## Calculated mean nearest-neighbour distance and density of crystals of three elements

For this report I calculated the mean nearest-neighbour distance and density of 10 crystals of three elements, using SevenNet-0+D3(BJ) in SevenNet, and the results are gathered in the table below. The mean atomic mass is fixed by the formula, so it is not one of the calculated results.

| crystal | mean nearest-neighbour distance (Å) | density (g/cm³) | mean atomic mass (u) |
|---|---|---|---|
| SbAsI6 (R3) | 2.8258 | 5.1 | 119.8 |
| CsPbCl3 (R3m) | 3.0716 | 4.1 | 89.3 |
| MoSeS (R3m) | 2.4521 | 6.2 | 69.0 |
| SrZrO3 (cubic perovskite) | 2.2608 | 5.2 | 45.4 |
| AlInO3 (R32) | 1.9785 | 5.9 | 38.0 |
| SrTiO3 (I4/mcm) | 2.0990 | 5.1 | 36.7 |
| ScGaO3 (Cm) | 1.9500 | 4.8 | 32.5 |
| MgZnO2 (P3m1) | 1.9810 | 4.2 | 30.4 |
| LiNbO3 (R-3) | 1.9487 | 4.4 | 29.6 |
| LiScS2 (P3m1) | 2.3879 | 2.4 | 29.0 |

CsPbCl3 comes out with the largest mean nearest-neighbour distance in the table, 3.0716 Å, whilst LiNbO3 has the smallest mean nearest-neighbour distance, 1.9487 Å. There is a general tendency for the mean nearest-neighbour distance to be larger where the mean atomic mass is higher. AlInO3 goes against this. Its mean atomic mass is higher than that of LiScS2 (38.0 u against 29.0 u), yet its mean nearest-neighbour distance is smaller (1.9785 Å against 2.3879 Å).